# Net spin moments per atom for a set of crystals that contain boron

The following table gives calculated values for 8 crystals that contain boron: the net spin moments per atom, obtained with PBE in CP2K. These calculations use structures that had already been relaxed with PBEsol. Unlike the other columns, the mean atomic mass comes from the formula alone and was not calculated.

```
crystal	net moment per atom (μB)	mean atomic mass (u)
MnCrB8 (P2/m)	0.069	19.3
CrBO3 (R-3c)	0.600	22.2
SrYTiB2O7 (R3)	0.083	29.8
Fe2CoNiB4 (Pm)	0.162	34.1
Fe4B3 (C2/c)	0.958	36.5
Co4B3 (C2/c)	0.201	38.3
FeCoB (Cm)	1.026	41.9
MnCoNi2B2 (Cm)	0.640	42.1
```

The net spin moment per atom ranges from 0.069 μB for MnCrB8 to 1.026 μB for FeCoB. There is a general trend in the table. When the mean atomic mass is higher, the net spin moment per atom is in most cases larger as well. An exception can be seen in Fe2CoNiB4 and CrBO3. With a mean atomic mass of 34.1 u against 22.2 u, Fe2CoNiB4 has the higher mean atomic mass, and still its net spin moment per atom is smaller: 0.162 μB against 0.600 μB for CrBO3. Compare FeCoB and MnCoNi2B2. With a mean atomic mass of 41.9 u and 42.1 u, they are almost alike in this respect, yet the net spin moment per atom is 1.026 μB for FeCoB and 0.640 μB for MnCoNi2B2. Averaged over the 3 crystals that contain iron, the net spin moment per atom comes to 0.715 μB, compared with 0.319 μB for the rest.

Whether every crystal here can be made is not something these calculations answer, and some exist only on paper.